## Calculated maximum gap near the Fermi level and maximum atomic spin moment for point defects in crystals that contain hafnium

The table below lists maximum gap near the Fermi level and maximum atomic spin moment for 6 point defects in crystals that contain hafnium, calculated with BLYP in SIESTA 5.4.2. Structural relaxation was done beforehand with r2SCAN.

```
crystal,crystal structure,defect,max. gap near the Fermi level (eV),max. spin moment of an atom (μB)
SrHfFe2O6,R3,"Sr vacancy, cell of 39 atoms",0.43,3.7
HfCoBi,half-Heusler,"Fe-doped, cell of 24 atoms",0.71,1.0
HfSn3O8,C222,12.5% N,1.04,0.9
BaSrHf2O6,Cmmm,"Hf vacancy, cell of 29 atoms",3.46,0.6
Hf3Si3N8,C2,"N vacancy (site 3 of 4), cell of 27 atoms",1.42,0.4
ZrHfGe2O8,I-4,12.5% Ga,3.89,0.1
```

There is a tendency for the maximum gap near the Fermi level to go down as the maximum atomic spin moment goes up, with some exceptions. For the Hf vacancy in BaSrHf2O6 and the N vacancy in Hf3Si3N8 the order is different: the Hf vacancy in BaSrHf2O6 has the larger maximum atomic spin moment (0.6 μB versus 0.4 μB), while its maximum gap near the Fermi level (3.46 eV) is larger than that of the N vacancy in Hf3Si3N8 (1.42 eV). Of all entries, ZrHfGe2O8 with 12.5% Ga shows the largest maximum gap near the Fermi level (3.89 eV) and the Sr vacancy in SrHfFe2O6 the smallest (0.43 eV).